What follows is a table of 7 crystals that contain zinc together with their density and band gap, each value calculated with r2SCAN in VASP 6.6.1.

```
crystal            density (g/cm³)  band gap (eV)
ZnSnO2 (R-3m)                 7.15           0.00
Zn3PbTe4 (Pm-3m)              7.14           0.00
Zn2SnPbAs4 (Ama2)             6.05           0.00
ZnSnO2 (I4_1/amd)             6.71           0.27
ZnCd5Se6 (C2/m)               6.70           0.37
MgZnSe2 (P-6m2)               4.37           0.52
CaZnO2 (Cmmm)                 3.76           2.12
```

A mean band gap of 0.09 eV is found for the 3 crystals that contain tin, and one of 0.75 eV for the remaining crystals. In general, a larger band gap goes along with a lower density in these crystals, with some exceptions. A counterexample appears with ZnSnO2 (I4_1/amd) and Zn2SnPbAs4: with 0.27 eV against 0.00 eV, ZnSnO2 (I4_1/amd) has the larger band gap, and still its density is higher, at 6.71 g/cm³ compared with 6.05 g/cm³.